Here we compare 9 point defects in crystals that contain tellurium by their change in volume per atom and distance to the site's neighbours. All values come from calculations with CHGNet 0.3.0 in the chgnet package.

| crystal | crystal structure | defect | change in volume (%) | mean distance to neighbours (Å) |
|---|---|---|---|---|
| SnPbTeSe | R3m | 14.3% Sb | −0.484 | 3.1982 |
| Ca4Te3Se | Pm-3m | Y-doped, cell of 32 atoms | 0.205 | 3.0659 |
| ZnInAsTe | R3m | Bi-doped, cell of 28 atoms | 0.286 | 2.7919 |
| MgHg2Te2Se | P3m1 | 12.5% Ag | −1.042 | 2.7253 |
| ZnCd2Te2Se | Imm2 | Mg-doped, cell of 30 atoms | 0.796 | 2.7203 |
| CdTe | wurtzite | As-doped, cell of 36 atoms | −1.291 | 2.6420 |
| MgTe | wurtzite | Se-doped, cell of 36 atoms | −0.975 | 2.6178 |
| CuTe2 | Pa-3 | Fe-doped, cell of 24 atoms | −1.772 | 2.5905 |
| MnNiTeSe | P3m1 | 25% P | −7.288 | 2.3089 |

As a rule, the distance to the site's neighbours is larger where the change in volume per atom is larger. The tendency does not hold for Mg-doped ZnCd2Te2Se and SnPbTeSe with 14.3% Sb. Although Mg-doped ZnCd2Te2Se has a larger change in volume per atom (0.796 % against −0.484 %), its distance to the site's neighbours is smaller than that of SnPbTeSe with 14.3% Sb (2.7203 Å against 3.1982 Å). The smallest distance to the site's neighbours belongs to MnNiTeSe with 25% P (2.3089 Å), the largest distance to the site's neighbours to SnPbTeSe with 14.3% Sb (3.1982 Å).